### Crystals that contain selenium: band gaps

This table holds calculated band gaps for 10 crystals that contain selenium. The method is G0W0@PBE, the program VASP. The crystal structures come from an earlier relaxation with r2SCAN+D3(BJ). Mean atomic masses are taken from the formulas, not from the calculations.

| crystal | structure | mean atomic mass (u) | band gap (eV) |
|---|---|---|---|
| W3MoSe4S4 | Pm | 91.0 | 1.256 |
| HfPtSe4 | P2/m | 114.9 | 0.807 |
| PtSn3Se2S6 | Cm | 75.1 | 1.271 |
| SiSe2 | Ibam | 62.0 | 3.156 |
| InSe | P6_3/mmc | 96.9 | 1.095 |
| BiSeCl | Pnma | 107.8 | 2.419 |
| MoTeSe | P-3m1 | 100.8 | 0.780 |
| ZrSnSe3S | P3m1 | 79.8 | 1.237 |
| ZrSeS | C2/m | 67.4 | 1.353 |
| W2TeSe2S | P3m1 | 114.2 | 1.060 |

A larger band gap tends to go with a lower mean atomic mass. One exception is BiSeCl. Its band gap is larger than that of ZrSnSe3S, 2.419 eV against 1.237 eV, but its mean atomic mass is higher, 107.8 u against 79.8 u. Of all entries, SiSe2 has the largest band gap (3.156 eV) and MoTeSe the smallest (0.780 eV).